Listed are 20 films with (001) faces with their net spin moment per atom, density of states near the Fermi level and work function, as calculated by PBE in CP2K 2026.2. Structures relaxed previously with PBEsol were used for these calculations.

| crystal | crystal structure | film | net moment per atom (μB) | DOS within 0.2 eV of the Fermi level (states/eV per atom) | work function (eV) |
|---|---|---|---|---|---|
| FeB(001) | Pnma | 5.9 Å | 0.94 | 0.599 | 4.642 |
| Cr3S4(001) | C2/m | 5.2 Å | 0.17 | 0.680 | 5.404 |
| MnNi2Se3(001) | – | 8 Å, Ni at the surface | 0.63 | 0.714 | 4.684 |
| VO2(001) | P4_2/mnm | 5.6 Å | 0.33 | 0.449 | 4.941 |
| TiAlCo(001) | – | 8 Å, Ti at the surface | 0.66 | 0.933 | 3.596 |
| TaFe2MoSi4(001) | – | 9 Å, Ta at the surface | 0.16 | 0.641 | 3.625 |
| MnAlGe(001) | – | 12 Å, Al at the surface | 0.74 | 0.427 | 4.858 |
| MnFe3B4(001) | – | 8 Å, Mn at the surface | 0.98 | 0.560 | 4.654 |
| AlGaCo(001) | – | 8 Å, Ga at the surface | 0.38 | 0.417 | 4.132 |
| FeGe(001) | P2_13 | 4.6 Å | 1.05 | 0.811 | 4.500 |
| Fe3NiB4(001) | – | 8 Å, Ni at the surface | 0.68 | 0.576 | 5.043 |
| Mn2PtIr(001) | C2/m | 4.3 Å | 1.97 | 1.059 | 4.745 |
| MnZn2Se3(001) | – | 8 Å, Zn at the surface | 0.76 | 0.340 | 4.538 |
| Mn2AlInGe2(001) | – | 12 Å, In at the surface | 0.58 | 0.519 | 4.592 |
| Co2Rh(001) | Immm | 3.8 Å | 1.53 | 1.770 | 3.921 |
| MnSe(001) | – | 8 Å, Mn at the surface | 2.35 | 0.305 | 4.351 |
| Co2Cu3(001) | Immm | 6.1 Å | 0.66 | 0.814 | 4.732 |
| CrSb2(001) | Pnnm | 6.3 Å | 1.13 | 0.543 | 4.121 |
| Mg5Mn2Zn3O10(001) | – | 11 Å, Mn at the surface | 0.49 | 0.043 | 1.779 |
| Mn2AlGaGe2(001) | – | 12 Å, Ga at the surface | 0.75 | 0.441 | 4.903 |

Of the crystals listed, MnSe(001) has the largest net spin moment per atom, at 2.35 μB, and TaFe2MoSi4(001) the smallest, at 0.16 μB. No consistent tendency linking the net spin moment per atom to the density of states near the Fermi level is observed in the table.